The volume per atom and minimum optical phonon frequency of crystals with the spinel structure that contain sulfur

Here we compare 8 crystals with the spinel structure that contain sulfur by their volume per atom and minimum optical phonon frequency. The values are not measured but calculated, with PBE in VASP 6.6.1.

| crystal | volume per atom (Å³) | min. optical phonon at Γ (cm⁻¹) |
|---|---|---|
| Al2CdS4 | 19.916 | 95.74 |
| ZnAl2S4 | 18.318 | 120.23 |
| La2CdS4 | 29.177 | 24.24 |
| Al2HgS4 | 20.073 | 64.85 |
| Lu2ZnS4 | 22.738 | 49.26 |
| In2CdS4 | 23.906 | 51.25 |
| MgAl2S4 | 19.152 | 133.02 |
| CaLu2S4 | 25.954 | 51.19 |

There is a tendency for volume per atom and minimum optical phonon frequency to run in opposite directions: a larger volume per atom generally comes with a lower minimum optical phonon frequency. An exception is In2CdS4: its volume per atom is larger than that of Lu2ZnS4 (23.906 Å³ against 22.738 Å³), yet its minimum optical phonon frequency is higher (51.25 cm⁻¹ against 49.26 cm⁻¹). Looking down the column for volume per atom, we find the largest value for La2CdS4 (29.177 Å³) and the smallest for ZnAl2S4 (18.318 Å³).